# Density of states near the Fermi level and defect formation energy in nitrogen interstitials in crystals that contain nitrogen, computed values

This table holds the density of states near the Fermi level and defect formation energy of 7 nitrogen interstitials in crystals that contain nitrogen. The numbers come from r2SCAN calculations run in VASP 6.6.1.

| crystal | crystal structure | defect | DOS within 0.4 eV of the Fermi level (states/eV per atom) | defect formation energy (eV) |
|---|---|---|---|---|
| Hf2Ti2CN3 | R3m | N interstitial, cell of 33 atoms | 0.313 | 2.92 |
| ZrTiN2 | P-6m2 | N interstitial, cell of 37 atoms | 0.290 | 2.98 |
| Al3Ga3PN5 | P3m1 | N interstitial, cell of 37 atoms | 0.076 | -0.44 |
| Ta4Nb4CN3 | P3m1 | N interstitial, cell of 49 atoms | 0.415 | -1.65 |
| TiN | rock salt | N interstitial, cell of 33 atoms | 0.380 | 4.70 |
| HfN | NiAs type | N interstitial, cell of 37 atoms | 0.212 | 3.03 |
| Sc3GeN2 | P6_3/mmc | N interstitial, cell of 37 atoms | 0.207 | -0.10 |

Knowing the defect formation energy of a crystal in this table does not help you guess its density of states near the Fermi level. Each defect is neutral. Its energy counts atoms that are exchanged with the pure elements.